# Table of bulk modulus, mean nearest-neighbour distance, heat capacity at 300 K and linear thermal expansion coefficient at 300 K for crystals of space group Pm-3m

For 12 crystals of space group Pm-3m, I computed the bulk modulus, mean nearest-neighbour distance, heat capacity at 300 K and linear thermal expansion coefficient at 300 K with UPET at the PET-OMAD-S level, and the results are collected in the following table.

<table>
<tr><th>crystal</th><th>bulk modulus (GPa)</th><th>mean nearest-neighbour distance (Å)</th><th>isobaric heat capacity at 300 K (J/(K·mol of atoms))</th><th>linear thermal expansion at 300 K (×10⁻⁶/K)</th></tr>
<tr><td>Rb4ICl3</td><td>14.0</td><td>3.3974</td><td>26.44</td><td>44.90</td></tr>
<tr><td>Sc4Sb3P</td><td>72.7</td><td>2.8422</td><td>24.24</td><td>16.39</td></tr>
<tr><td>CsRb3F4</td><td>26.7</td><td>2.8563</td><td>25.39</td><td>34.92</td></tr>
<tr><td>Hf3TiC4</td><td>234.6</td><td>2.2730</td><td>19.16</td><td>6.60</td></tr>
<tr><td>Na4ICl3</td><td>21.7</td><td>2.9353</td><td>26.05</td><td>45.64</td></tr>
<tr><td>Na4Br3Cl</td><td>21.8</td><td>2.9309</td><td>25.80</td><td>41.87</td></tr>
<tr><td>TiTa3C4</td><td>290.5</td><td>2.2033</td><td>18.25</td><td>6.22</td></tr>
<tr><td>Y4AsP3</td><td>75.1</td><td>2.8211</td><td>23.62</td><td>13.38</td></tr>
<tr><td>Sr3CaTe4</td><td>34.5</td><td>3.2657</td><td>25.28</td><td>21.05</td></tr>
<tr><td>Rb4IBr3</td><td>13.2</td><td>3.4876</td><td>26.86</td><td>48.87</td></tr>
<tr><td>Y4SeS3</td><td>93.1</td><td>2.7599</td><td>23.43</td><td>9.84</td></tr>
<tr><td>K4ICl3</td><td>16.3</td><td>3.2476</td><td>26.53</td><td>48.07</td></tr>
</table>

The table shows a general trend of lower heat capacities at 300 K in crystals with higher bulk moduli. Compared with Rb4ICl3, K4ICl3 has a higher bulk modulus, 16.3 GPa against 14.0 GPa. Its heat capacity at 300 K, however, is higher: 26.53 J/(K·mol of atoms) for K4ICl3 and 26.44 J/(K·mol of atoms) for Rb4ICl3.